## Table of density, formation energy and mean nearest-neighbour distance for crystals that contain nickel

Here the calculated density, formation energy and mean nearest-neighbour distance are shown for 17 crystals that contain nickel. The values come from WC calculations carried out in SIESTA. Unlike the other columns, the mean atomic mass needs no calculation, since it is fixed by the formula alone.

| crystal | mean atomic mass (u) | density (g/cm³) | formation energy (eV/atom) | mean nearest-neighbour distance (Å) |
|---|---|---|---|---|
| In2NiAg2Au (P3m1) | 117 | 11.21 | -0.0230 | 2.7261 |
| NiMo (WC type) | 77 | 9.79 | 0.1427 | 2.6247 |
| InNi4Bi (F-43m) | 93 | 10.78 | 0.1770 | 2.6139 |
| NiCu4AgSn2 (R3m) | 82 | 9.48 | 0.0564 | 2.5767 |
| Ni3Cu3Sn2 (R3m) | 76 | 9.40 | -0.0106 | 2.5599 |
| MgNiCu (P3m1) | 49 | 6.27 | 0.1553 | 2.5405 |
| Ni3Pd (Cu3Au type) | 71 | 10.14 | 0.0430 | 2.5386 |
| InNi2 (P6_3/mmc) | 77 | 9.48 | 0.0319 | 2.5023 |
| NiCu3 (I4/mmm) | 62 | 9.42 | 0.0210 | 2.4824 |
| Fe2Ni (I4/mmm) | 57 | 8.58 | -0.0105 | 2.4543 |
| Ni4Pd3SiGe4 (I4mm) | 73 | 8.79 | -0.3062 | 2.4243 |
| NiCu (CsCl type) | 61 | 9.32 | 0.0862 | 2.4185 |
| NiPdPt2Si2 (P-4m2) | 102 | 11.54 | -0.6099 | 2.4149 |
| Ni2SiGe (P2_1/c) | 55 | 7.17 | -0.4384 | 2.3058 |
| Co3Ni2Si10 (I4/mmm) | 38 | 4.98 | -0.5200 | 2.3057 |
| Ni6SbS2 (I4mm) | 60 | 7.58 | -0.2190 | 2.2837 |
| CoNiSi2 (Pmn2_1) | 43 | 6.15 | -0.5747 | 2.2688 |

At 0.1770 eV/atom, the formation energy of InNi4Bi is the highest in this set, while NiPdPt2Si2 has the lowest formation energy, -0.6099 eV/atom. The mean nearest-neighbour distance mostly follows the formation energy, so that a higher formation energy tends to come with a larger mean nearest-neighbour distance. In2NiAg2Au and NiCu are one counterexample. The formation energy of NiCu (0.0862 eV/atom) is higher than that of In2NiAg2Au (-0.0230 eV/atom), but the mean nearest-neighbour distance of NiCu (2.4185 Å) is smaller than that of In2NiAg2Au (2.7261 Å).